### Band gap and effective electron mass of crystals that contain zinc

SIESTA 5.4.2 was used to calculate band gap and effective electron mass at the vdW-DF2 level for 6 crystals that contain zinc, and the table reports the values obtained. The crystal structures were relaxed beforehand with PBEsol. Mean atomic masses are obtained from the formulas, not from the calculations.

```
crystal           band gap (eV)  electron mass (mₑ)  mean atomic mass (u)
ZnSnO3 (Pca2_1)           0.812                 0.2                    46
MgZn4CdO6 (Cm)            1.096                 0.2                    41
ZnCr2O4 (spinel)          1.122                 1.2                    33
TiZn2SnO6 (R3)            2.716                 1.3                    39
CaZnO2 (Pmmn)             2.815                 0.3                    34
MgZnSi2N4 (Pc)            3.895                 0.3                    25
```

Of all entries, MgZnSi2N4 has the largest band gap, 3.895 eV, and ZnSnO3 the smallest, 0.812 eV. Band gap and mean atomic mass tend to move in opposite directions in this table. Compare TiZn2SnO6 (band gap 2.716 eV, mean atomic mass 39 u) with ZnCr2O4 (band gap 1.122 eV, mean atomic mass 33 u). Here the crystal with the larger band gap has the higher mean atomic mass. Whether each of these crystals can actually be made is not determined by such calculations. Some are known only on paper.